Calculated surface energy and ionisation energy for films with (010) faces that contain oxygen

This brief covers 8 films with (010) faces that contain oxygen. For each, it gives surface energy and ionisation energy. The values come from LDA calculations run in CP2K 2026.2.

<table>
<tr><th>crystal</th><th>crystal structure</th><th>film</th><th>surface energy (J/m²)</th><th>ionisation energy (eV)</th></tr>
<tr><td>TiO2(010)</td><td>Pbca</td><td>9.3 Å</td><td>1.330</td><td>8.19</td></tr>
<tr><td>ZrTiO4(010)</td><td>Pc</td><td>14.8 Å</td><td>1.412</td><td>7.56</td></tr>
<tr><td>TiSnO4(010)</td><td>Cmmm</td><td>10.0 Å</td><td>1.060</td><td>7.47</td></tr>
<tr><td>V2O5(010)</td><td>Pmmn</td><td>11.6 Å</td><td>0.881</td><td>6.52</td></tr>
<tr><td>NaNO2(010)</td><td>Imm2</td><td>10.8 Å</td><td>0.534</td><td>6.44</td></tr>
<tr><td>MgZn2CdO4(010)</td><td>Amm2</td><td>7.9 Å</td><td>2.700</td><td>5.84</td></tr>
<tr><td>Mg3Zn2O5(010)</td><td>Immm</td><td>6.4 Å</td><td>1.106</td><td>5.30</td></tr>
<tr><td>AlInCu2O4(010)</td><td>C2/m</td><td>4.5 Å</td><td>1.244</td><td>4.98</td></tr>
</table>

The highest surface energy belongs to MgZn2CdO4(010), at 2.700 J/m². The lowest belongs to NaNO2(010), at 0.534 J/m². Knowing the surface energy of a crystal here says little about its ionisation energy.